**Films with (11-20) faces, density of states near the Fermi level and work function**

For 17 films with (11-20) faces I calculated the density of states near the Fermi level and work function with r2SCAN, running the calculations in VASP. The table lists the results. I took the crystal structures as relaxed with PBEsol and did not relax them again.

```
crystal            crystal structure                     film  DOS within 0.2 eV of the Fermi level (states/eV per atom)  work function (eV)
Hf2AsP(11-20)               P6_3/mmc                    3.7 Å                                                       0.45                 4.6
Co2AsI(11-20)                  P-6m2                    7.2 Å                                                       1.05                 4.5
HfWC(11-20)                        –   8 Å, Hf at the surface                                                       0.63                 3.5
Nb2CoCuSn2(11-20)               P3m1                    8.7 Å                                                       0.72                 4.5
ZrWN2(11-20)                   P-6m2                    5.5 Å                                                       0.20                 3.1
ZrNb3C2N2(11-20)                P3m1                    6.1 Å                                                       0.45                 3.9
Zr2SnC(11-20)               P6_3/mmc                    5.0 Å                                                       0.54                 3.2
Li5In4(11-20)                  P-3m1                    4.7 Å                                                       0.26                 3.2
Zr3Hf2(11-20)                      –   8 Å, Hf at the surface                                                       0.97                 3.2
Ni(11-20)                        hcp                    7.3 Å                                                       1.11                 4.2
Y5Hf2B14(11-20)                    –  12 Å, Hf at the surface                                                       0.43                 4.1
Y(11-20)                         hcp                    9.0 Å                                                       1.87                 3.1
PtSn(11-20)                NiAs type                    4.1 Å                                                       0.51                 4.8
TaWN2(11-20)                    P3m1                    9.1 Å                                                       0.39                 4.2
PdIr(11-20)                     R-3m                    9.5 Å                                                       1.50                 4.9
Zr3Hf2B10(11-20)                   –   8 Å, Hf at the surface                                                       0.40                 4.3
HfTaN2(11-20)                  P-6m2                    4.5 Å                                                       0.64                 4.1
```

Across this table, the density of states near the Fermi level shows no clear dependence on the work function. The density of states near the Fermi level ranges from 0.20 states/eV per atom for ZrWN2(11-20) up to 1.87 states/eV per atom for Y(11-20).